# Band gap and Debye temperature of crystals of space group I4mm that contain sulfur

VASP 6.6.1 was used to calculate band gap and Debye temperature at the PBEsol level for 8 crystals of space group I4mm that contain sulfur, and the table reports the values obtained.

| crystal | band gap (eV) | elastic Debye temperature (K) |
|---|---|---|
| K4Li4Se3S | 2.693 | 288.97 |
| Cd2SnSe2S | 0.000 | 235.52 |
| K4Li4Te3S | 2.461 | 227.72 |
| Zr3HfSi4S4 | 0.000 | 516.94 |
| K4Li4SeS3 | 2.971 | 334.49 |
| ZrHf3Si4S4 | 0.000 | 466.87 |
| Ba2Ca2BiSbS | 0.439 | 223.09 |
| K4Li4TeS3 | 2.797 | 298.29 |

Averaged over the 4 crystals that contain potassium, the band gap is 2.731 eV. Averaged over the rest, it is 0.110 eV. From these data, no systematic connection between Debye temperature and band gap can be stated. These results do not establish that all listed crystals can be made, and some of them exist only on paper.